### Table: longitudinal speed of sound, formation energy and Debye temperature of crystals of space group Pm that contain germanium

For 9 crystals of space group Pm that contain germanium, we calculated the longitudinal speed of sound, formation energy and Debye temperature with MACE-MPA-0, using MACE. The results are collected in the following table.

| crystal | longitudinal speed of sound (km/s) | formation energy (eV/atom) | elastic Debye temperature (K) |
|---|---|---|---|
| TiSi2GeO8 | 9.741 | -2.5977 | 914 |
| Ti2V2Si3Ge | 7.146 | -0.5496 | 570 |
| Ni7PtSi6Ge2 | 5.803 | -0.4720 | 432 |
| NiPtRu2Si3Ge | 5.521 | -0.5269 | 407 |
| PtIr3Si3Ge | 5.002 | -0.6257 | 355 |
| NiPd3Si2Ge2 | 4.969 | -0.4502 | 347 |
| Ni3PtSiGe3 | 4.731 | -0.3843 | 333 |
| Pd2PtIrGe4 | 4.231 | -0.4399 | 272 |
| Si4Ge3Pb4C5 | 3.711 | 0.6534 | 235 |

Crystals with a higher Debye temperature mostly have a lower formation energy. Ni7PtSi6Ge2 and PtIr3Si3Ge go against this tendency. With a Debye temperature of 432 K, Ni7PtSi6Ge2 is above PtIr3Si3Ge (355 K), while the formation energy of Ni7PtSi6Ge2, -0.4720 eV/atom, is higher than that of PtIr3Si3Ge, -0.6257 eV/atom.